**Computed values for crystals that contain fluorine: net spin moment per atom and band gap**

The following entries cover 17 crystals that contain fluorine. Their net spin moment per atom and band gap are calculated values, obtained with LDA in CP2K. Before these calculations, each structure was relaxed with PBE. The mean atomic mass comes straight from the formula. It is not an output of the calculations.

| crystal | structure | net moment per atom (μB) | band gap (eV) | mean atomic mass (u) |
|---|---|---|---|---|
| K2MgMnF6 | C2/m | 0.50 | 2.433 | 27 |
| Al2FeF9 | P-3m1 | 0.42 | 2.020 | 23 |
| CsMnF3 | cubic perovskite | 1.00 | 1.886 | 49 |
| CaMnI2F2 | R-3m | 0.83 | 1.749 | 64 |
| RbMnF3 | cubic perovskite | 1.00 | 1.370 | 39 |
| RbKMnF4 | I4mm | 0.71 | 1.314 | 36 |
| Rb2CrAgF6 | Fm-3m | 0.30 | 1.259 | 44 |
| KNaNiF4 | I4mm | 0.00 | 1.209 | 28 |
| KMnF3 | cubic perovskite | 1.00 | 1.092 | 30 |
| MnTlF3 | cubic perovskite | 1.00 | 1.067 | 63 |
| K2MgCrF6 | I4/mmm | 0.40 | 0.950 | 27 |
| VF2 | rutile | 1.00 | 0.360 | 30 |
| KCrF3 | C2/m | 0.80 | 0.210 | 30 |
| Cs2HgMoF6 | Fm-3m | 0.20 | 0.000 | 68 |
| NiCuF4 | Cmmm | 0.00 | 0.000 | 33 |
| Cs2ZnMoF6 | Fm-3m | 0.20 | 0.000 | 54 |
| NaMnF3 | cubic perovskite | 1.00 | 0.000 | 27 |

In this table, knowing the net spin moment per atom of a crystal tells you little about its band gap. The two are not clearly linked. In this table, 8 crystals contain manganese. Their mean band gap is 1.364 eV. The remaining crystals average 0.668 eV.

Keep in mind that LDA tends to give band gaps smaller than measured values.